For 12 crystals of space group R32 that contain sulfur, we calculated lattice parameters a with PBEsol in VASP. The results are in the table. The column with mean atomic mass needs no calculation. The formula fixes it.

```
crystal    a (Å)  mean atomic mass (u)
NaLiTa2S6   6.51                  58.4
Ni3SeS      5.78                  57.4
CsLiNb2S6   6.67                  51.8
Ni3S2       5.64                  48.0
RbLiNb2S6   6.62                  47.1
Na2Nb3S6    5.79                  47.0
V3S2        5.10                  43.4
KLiNb2S6    6.59                  42.4
YAlS3       6.46                  42.4
NaLiNb2S6   6.52                  40.8
VAlS3       6.01                  34.8
Mg3S2       6.08                  27.4
```

In lattice parameter a, V3S2 sits at the bottom with 5.10 Å. CsLiNb2S6 sits at the top with 6.67 Å. There is no clear trend between lattice parameter a and mean atomic mass among these crystals.